**Calculated effective hole mass, effective electron mass and band gap of crystals that contain caesium**

Calculations with LDA in Quantum ESPRESSO 7.5 supply the effective hole mass, effective electron mass and band gap of 6 crystals that contain caesium, and these values make up the table below. All structures entered the calculations in the form obtained from an earlier relaxation with PBEsol. The mean atomic mass in the table is not a result of the calculations. It follows directly from the chemical formula.

```
crystal	structure	mean atomic mass (u)	hole mass (mₑ)	electron mass (mₑ)	band gap (eV)
Cs3I2Br	P4/mmm	122.1	1.0	0.276	3.60
CsSb2Se4	P-1	98.9	0.6	0.534	0.80
Cs3Sb2Cl9	P321	68.7	0.9	0.864	2.15
Cs2YAgCl6	Fm-3m	67.5	0.8	0.359	3.54
CsKHCl	P4mm	52.1	1.0	0.791	2.58
CsN3	P4/mmm	43.7	2.0	0.709	3.60
```

A larger band gap is generally accompanied by a larger effective hole mass in this table. Consider, as a counterexample, Cs2YAgCl6 and Cs3Sb2Cl9. The band gap is 3.54 eV for Cs2YAgCl6 and 2.15 eV for Cs3Sb2Cl9, whereas the effective hole mass is 0.8 mₑ and 0.9 mₑ, so the effective hole mass of Cs2YAgCl6 is smaller despite its larger band gap.